### Computed values of substitution energy and distance to the site's neighbours for point defects in crystals that contain lead

Calculations with r2SCAN in the unnamed code gave the substitution energy and distance to the site's neighbours of 13 point defects in crystals that contain lead, which are collected in this table.

| crystal | crystal structure | defect | substitution energy (eV) | mean distance to neighbours (Å) |
|---|---|---|---|---|
| Si5Pb3 | Pmm2 | B-doped, cell of 32 atoms | 0.29 | 2.229 |
| Si11Pb | P3m1 | Al-doped, cell of 48 atoms | 0.34 | 2.421 |
| NbPbS2 | P6_3/mmc | Te-doped, cell of 32 atoms | 1.62 | 2.747 |
| Ge7Pb | Pmm2 | Sb-doped, cell of 32 atoms | 0.54 | 2.774 |
| Pb6Te2Se3S | P3m1 | Sb-doped, cell of 36 atoms | 1.84 | 2.973 |
| Pb2SeS | P4/mmm | Sn-doped, cell of 32 atoms | 0.50 | 3.018 |
| SnPb3Se4 | Pmn2_1 | Ge-doped, cell of 32 atoms | 1.10 | 3.033 |
| Pb5Te3Se2 | R-3m | Li-doped, cell of 30 atoms | -0.25 | 3.035 |
| SnPb5Te4S2 | Pm | Bi-doped, cell of 24 atoms | 1.29 | 3.107 |
| Ta3Pb | Pm-3n | Nb-doped, cell of 32 atoms | -0.26 | 3.108 |
| Pb3SeS2 | I4/mmm | I-doped, cell of 30 atoms | 0.98 | 3.282 |
| La5Pb3 | P6_3/mcm | Al-doped, cell of 32 atoms | 1.39 | 3.568 |
| La5Pb3Cl | P6_3/mcm | Si-doped, cell of 36 atoms | 0.46 | 3.603 |

The calculated substitution energy was highest for Sb-doped Pb6Te2Se3S (1.84 eV) and lowest for Nb-doped Ta3Pb (-0.26 eV). Within this table, no clear connection was found between the substitution energy of a crystal and its distance to the site's neighbours. Splitting the table into the 5 crystals that contain sulfur and the rest gave mean substitution energies of 1.25 eV and 0.45 eV. Energies of the defects, all neutral, were given for atoms exchanged with the pure elements.